Volume per atom, Poisson's ratio and shear modulus across a set of crystals that contain aluminium

For 10 crystals that contain aluminium, we collect here the volume per atom, Poisson's ratio and shear modulus as calculated with SevenNet-l3i5+D3(BJ) using SevenNet.

| crystal | volume per atom (Å³) | Poisson's ratio | shear modulus (GPa) |
|---|---|---|---|
| AlGaCu2O4 (P2/m) | 10.486 | 0.33 | 62.60 |
| Al2GaInSbAs3 (Cm) | 25.937 | 0.32 | 24.49 |
| AlGa2InO6 (Cm) | 11.337 | 0.23 | 43.71 |
| GaAlN2 (P3m1) | 10.936 | 0.27 | 103.94 |
| RbHf2AlS6 (P4/mmm) | 24.876 | 0.30 | 31.92 |
| AlGaIn2O6 (P-3m1) | 11.431 | 0.31 | 77.33 |
| AlAs (wurtzite) | 22.764 | 0.32 | 29.71 |
| Al4GaAs4P (I-4) | 22.205 | 0.32 | 31.22 |
| Al4GaAsP4 (I-4) | 20.653 | 0.31 | 39.39 |
| AlGa2InSb4 (Cm) | 29.914 | 0.34 | 15.86 |

At one end of the range sits GaAlN2, with a shear modulus of 103.94 GPa. At the other end is AlGa2InSb4, with 15.86 GPa. Looking down the table, the crystals with a larger volume per atom mostly show a lower shear modulus. Not every crystal follows this pattern. Compare GaAlN2 and AlGaCu2O4, whose volume per atom values are 10.936 Å³ and 10.486 Å³, respectively. Although the volume per atom of GaAlN2 is larger, its shear modulus (103.94 GPa) is higher than that of AlGaCu2O4 (62.60 GPa). Taken as a group, the 4 crystals that contain arsenic show a mean shear modulus of 31.20 GPa. For the remaining crystals the mean is 55.89 GPa.